Crystals that contain strontium: densities of states near the Fermi level

Listed are 13 crystals that contain strontium and their densities of states near the Fermi level. The calculations used PBE and were carried out in GPAW. Relaxation of the structures was done earlier, using PBEsol. Unlike the other columns, the mean atomic mass needs no calculation. The formula fixes it.

| crystal | mean atomic mass (u) | DOS within 0.2 eV of the Fermi level (states/eV per atom) |
|---|---|---|
| Sr2RuSnO6 (I4/m) | 49.1 | 0.5 |
| Sr2NbBiO6 (P4/mmm) | 57.3 | 0.1 |
| SrZnOsO4 (I4mm) | 58.2 | 0.4 |
| SrCa (Pmma) | 63.8 | 1.2 |
| Sr2ReWO6 (Fm-3m) | 64.1 | 0.3 |
| SrRhPbO4 (I4mm) | 66.0 | 0.6 |
| SrTiNi2As2 (R3m) | 67.1 | 0.3 |
| BaSrIrO4 (I4mm) | 68.7 | 0.5 |
| SrPd2As2 (P4/nmm) | 90.1 | 0.5 |
| SrFePt (Imma) | 112.8 | 0.8 |
| SrAg4BiAs (R3m) | 114.7 | 0.2 |
| SrMnPb2 (P4/nmm) | 139.2 | 0.7 |
| SrPb (Cmcm) | 147.4 | 0.4 |

Knowing the density of states near the Fermi level of a crystal here says little about its mean atomic mass. SrCa has the highest density of states near the Fermi level in the table, 1.2 states/eV per atom. The lowest density of states near the Fermi level belongs to Sr2NbBiO6, at 0.1 states/eV per atom.